Comparison of density and mean nearest-neighbour distance across crystals of two elements

For 16 crystals of two elements, the density and mean nearest-neighbour distance were calculated with MACE-MPA-0 in MACE. The results follow. Mean atomic masses are taken from the formulas, not from the calculations.

| crystal | structure | mean atomic mass (u) | density (g/cm³) | mean nearest-neighbour distance (Å) |
|---|---|---|---|---|
| RhRu7 | P-6m2 | 101.30 | 12.11 | 2.655 |
| BSb | R-3m | 66.28 | 5.83 | 2.023 |
| LaAu2 | Imma | 177.62 | 12.14 | 2.945 |
| Al2Ru | P4/mmm | 51.68 | 5.11 | 2.538 |
| CrCo | P4/mmm | 55.46 | 8.46 | 2.467 |
| VGe3 | Pm-3n | 67.21 | 7.21 | 2.566 |
| PtRu | P-6m2 | 148.07 | 16.63 | 2.688 |
| FeNi | Pmma | 57.27 | 8.34 | 2.506 |
| Zr5Te4 | I4/m | 107.39 | 6.98 | 2.955 |
| W3Mo | Cmmm | 161.87 | 16.87 | 2.743 |
| InTe | NiAs type | 121.21 | 6.36 | 3.166 |
| NbW3 | P4/mmm | 161.11 | 16.20 | 2.779 |
| RuW | Imma | 142.45 | 15.77 | 2.743 |
| Nb3Cd | Pm-3n | 97.78 | 8.76 | 2.724 |
| Ta2W | P-3m1 | 181.91 | 17.04 | 2.783 |
| TeS3 | Im-3m | 55.95 | 4.48 | 2.748 |

Where the density is higher, the mean atomic mass is mostly higher too. Compare CrCo and InTe. The density is higher for CrCo (8.46 g/cm³) than for InTe (6.36 g/cm³), while the mean atomic mass is lower for CrCo (55.46 u) than for InTe (121.21 u). The lower density of InTe follows from the room its atoms occupy, 31.6 Å³ per atom against 10.9 Å³ for CrCo. This outweighs their greater mass, since density is mean atomic mass divided by volume per atom.